For 6 sheets that contain platinum, we calculated the mean nearest-neighbour distance and effective electron mass with PBE, using CP2K, and gathered the results in the table.

```
crystal      mean nearest-neighbour distance (Å)  electron mass (mₑ)
TiPt2Se4S2                                 2.455                 0.8
PtSnSe3S                                   2.531                 0.5
HfPtSe3S                                   2.534                 0.5
PtSe2                                      2.538                 0.3
ZrPtSe3S                                   2.543                 0.6
TiPt2Te2Se4                                2.569                 0.7
```

There is no clear trend linking effective electron mass and mean nearest-neighbour distance among these crystals. Of all the crystals here, TiPt2Se4S2 has the largest effective electron mass (0.8 mₑ) and PtSe2 the smallest (0.3 mₑ).